## Effective electron mass, formation energy, effective hole mass and band gap for crystals of three elements

VASP calculations with PBEsol gave the effective electron mass, formation energy, effective hole mass and band gap of the 14 crystals of three elements tabulated below.

```
crystal           electron mass (mₑ)  formation energy (eV/atom)  hole mass (mₑ)  band gap (eV)
AlIn2As3 (C222)                 0.03                      −0.268           0.067            0.3
Os4Si3Ge (R3)                   1.70                      −0.283           1.085            0.4
Lu3InN4 (I4/mmm)                0.21                      −1.407           0.287            0.6
Ga5As4P (Imm2)                  0.04                      −0.329           0.109            0.7
NaNbS3 (R3c)                    0.38                      −0.918           0.810            0.7
Y7GaN8 (P-6m2)                  0.47                      −1.520           0.318            1.0
Zn6Te5Se (P31m)                 0.09                      −0.432           0.223            1.1
Ca3AsI3 (Pm-3m)                 0.33                      −1.585           0.311            1.2
Sr2PBr (R-3m)                   0.43                      −1.641           0.673            1.4
Ba2ZnH6 (I4/mmm)                0.42                      −0.408           0.274            1.4
Sc5Al2N7 (I-4m2)                1.01                      −1.591           5.657            1.8
Al3GaS6 (R3)                    0.72                      −0.966           0.653            1.8
LiGe2N3 (Cmc2_1)                0.30                      −0.477           0.815            2.9
Li5AgCl6 (P-3m1)                0.72                      −1.625           3.443            3.3
```

Of these crystals, Os4Si3Ge has the largest effective electron mass, at 1.70 mₑ, and AlIn2As3 the smallest effective electron mass, at 0.03 mₑ. Effective hole mass and effective electron mass tend to rise together: a larger effective hole mass mostly means a larger effective electron mass. LiGe2N3 and Y7GaN8 run against the tendency. LiGe2N3 has the larger effective hole mass, 0.815 mₑ against 0.318 mₑ, yet the smaller effective electron mass, 0.30 mₑ against 0.47 mₑ. The effective electron mass averages 0.13 mₑ among the 3 crystals that contain arsenic and 0.59 mₑ among the others.